This entry collects longitudinal speed of sound and Debye temperature for 6 crystals of space group Pm. The values come from PBEsol calculations carried out in GPAW.

```
crystal,longitudinal speed of sound (km/s),elastic Debye temperature (K)
Ge4Te3Se,3.8,257.4
ZnCd2HgSe3S,3.6,193.6
AlGaIn2SeS3,3.7,261.6
Ag6AsPSe8,3.1,149.6
K4Na4AsPCl2,3.4,200.5
AlGaIn2Se4,3.4,229.2
```

On the whole, the Debye temperature tends to be higher where the longitudinal speed of sound is higher. ZnCd2HgSe3S does not follow this pattern: its longitudinal speed of sound is higher than that of AlGaIn2Se4 (3.6 km/s against 3.4 km/s), yet its Debye temperature is lower (193.6 K against 229.2 K). The longitudinal speed of sound ranges from 3.1 km/s for Ag6AsPSe8 to 3.8 km/s for Ge4Te3Se.